Computed maximum zone-centre phonon frequencies without LO shift for crystals that contain tin

The maximum zone-centre phonon frequencies without LO shift of 13 crystals that contain tin were calculated with PET-OMat-S in UPET, and the results are collected in the following table. Unlike the other columns, the mean atomic mass is determined by the formula alone and was not calculated.

| crystal | structure | max. phonon at Γ, no LO shift (cm⁻¹) | mean atomic mass (u) |
|---|---|---|---|
| Si3Sn3N8 | R3 | 920 | 39.5 |
| GeSnC3 | Cm | 1019 | 45.5 |
| ZrSn3S8 | R-3m | 311 | 58.7 |
| Zr4Sn2CN | P-3m1 | 561 | 78.5 |
| CaCoNiSn2 | I-4m2 | 231 | 79.0 |
| NaSnSb | P4/nmm | 162 | 87.8 |
| MgSnTe2 | R-3m | 190 | 99.6 |
| SrSn2PbSe6 | P4/mmm | 202 | 100.6 |
| Nb4Sn3 | I4/mmm | 211 | 104.0 |
| ZnSnPbSe3 | P3m1 | 206 | 104.7 |
| InSn5 | F222 | 119 | 118.1 |
| SnPbSe2 | R-3m | 136 | 121.0 |
| Au3Sn2Sb2 | Cm | 131 | 153.1 |

A higher mean atomic mass is, for most entries, accompanied by a lower maximum zone-centre phonon frequency without LO shift. Compared with NaSnSb, Nb4Sn3 combines a higher mean atomic mass (104.0 u versus 87.8 u) with a higher maximum zone-centre phonon frequency without LO shift (211 cm⁻¹ versus 162 cm⁻¹), contrary to the tendency stated above. The comparison of ZnSnPbSe3 with MgSnTe2 also departs from the trend. Although the mean atomic mass of ZnSnPbSe3 is higher (104.7 u compared with 99.6 u), its maximum zone-centre phonon frequency without LO shift of 206 cm⁻¹ is higher than the 190 cm⁻¹ found for MgSnTe2.